I ran r2SCAN calculations in GPAW 26.7.0 for 18 crystals of space group P3m1 and collected their band gap and volume per atom in the table below.

```
crystal      band gap (eV)  volume per atom (Å³)
SiSn7                0.000                33.074
Ag2BrCl              1.533                28.711
ZnCd2TeSe2           1.051                28.573
ZnCdTeSe             0.376                28.557
ZnHg3Se2S2           0.000                26.141
ZnCd2SeS2            1.119                24.374
Al2GaAs2P            1.642                22.115
In2CuAgAu            0.000                19.582
Ta4SnPbC4            0.000                16.621
Ru3Mo                0.000                14.088
Sc2InBN4             1.276                12.795
TiTa7Al2C6           0.000                12.706
YScO3                4.129                12.287
TaCrN2               0.000                11.807
ZrHf2TiC2N2          0.000                11.691
KYMgH6               2.338                10.646
ZrNb2Mo3N6           0.000                10.603
WMo7N8               0.000                10.054
```

I see no clear relation between band gap and volume per atom in this table. SiSn7 has the largest volume per atom in the table, 33.074 Å³, and WMo7N8 has the smallest volume per atom, 10.054 Å³. Among the entries, 4 crystals contain selenium. Their mean volume per atom is 26.911 Å³, while the others average 16.199 Å³. Some of these crystals exist only on paper, and calculations of this kind cannot show which of them can be made.